We calculated maximum atomic spin moment and volume per atom for 9 crystals of three elements with optB88-vdW, using VASP, and put the results in the table below. The mean atomic mass follows directly from the chemical formula, so no calculation was needed for it.

```
crystal   structure  max. spin moment of an atom (μB)  mean atomic mass (u)  volume per atom (Å³)
Co3Pb2S2       R-3m                              0.35                 93.62                16.937
LaNi4Pt        Cmmm                              0.28                 94.79                15.165
Mn3AlPt4      Im-3m                              3.81                121.51                15.032
NiPdPt2        Pmmm                              0.73                138.82                14.522
Al2CoPt     Heusler                              0.95                 76.99                13.282
Fe2CoPt       P-6m2                              2.71                 91.43                12.857
MnNi6Pt      P4/mmm                              3.21                 75.27                11.726
TiNbN2        P-6m2                              0.48                 42.20                10.521
NbCrN2        P-6m2                              0.71                 43.23                 9.796
```

As far as this table goes, volume per atom and maximum atomic spin moment look unrelated. If you only looked at volume per atom, you'd call LaNi4Pt (15.165 Å³) and Mn3AlPt4 (15.032 Å³) alike. Their maximum atomic spin moment of 0.28 μB and 3.81 μB says otherwise.